Films with (001) faces: ionisation energy, minimum direct gap and electron affinity

For 9 films with (001) faces I computed the ionisation energy, minimum direct gap and electron affinity using LDA as implemented in VASP. The values are collected below. The crystal structures were relaxed beforehand with PBEsol, not with the method used here.

<table>
<tr><th>crystal</th><th>crystal structure</th><th>film</th><th>ionisation energy (eV)</th><th>minimum direct gap (eV)</th><th>electron affinity (eV)</th></tr>
<tr><td>ScN(001)</td><td>rock salt</td><td>4.5 Å</td><td>3.64</td><td>0.3</td><td>3.31</td></tr>
<tr><td>SiGe(001)</td><td>Pmma</td><td>16.6 Å, H-capped</td><td>4.70</td><td>0.7</td><td>4.01</td></tr>
<tr><td>Si(001)</td><td>diamond</td><td>14.9 Å, H-capped</td><td>5.01</td><td>0.9</td><td>4.15</td></tr>
<tr><td>Ca3Mo3Se4O8(001)</td><td>–</td><td>8 Å, Se at the surface</td><td>5.93</td><td>0.9</td><td>5.01</td></tr>
<tr><td>ZrTiO4(001)</td><td>P2/c</td><td>12.7 Å</td><td>6.45</td><td>2.2</td><td>4.27</td></tr>
<tr><td>Ca3Mo3S4O8(001)</td><td>–</td><td>8 Å, S at the surface</td><td>6.68</td><td>1.6</td><td>5.07</td></tr>
<tr><td>SiGeO4(001)</td><td>P-42_1m</td><td>5.6 Å</td><td>8.35</td><td>3.0</td><td>5.63</td></tr>
<tr><td>AlPO4(001)</td><td>P2_1</td><td>4.5 Å</td><td>8.57</td><td>5.5</td><td>3.02</td></tr>
<tr><td>NaAsF6(001)</td><td>Fm-3m</td><td>4.0 Å</td><td>9.75</td><td>5.3</td><td>4.48</td></tr>
</table>

Where the ionisation energy is higher, the minimum direct gap tends to be larger too, with some exceptions. An exception I find is Ca3Mo3S4O8(001), whose ionisation energy (6.68 eV) is higher than that of ZrTiO4(001) (6.45 eV) while its minimum direct gap (1.6 eV) is smaller than that of ZrTiO4(001) (2.2 eV).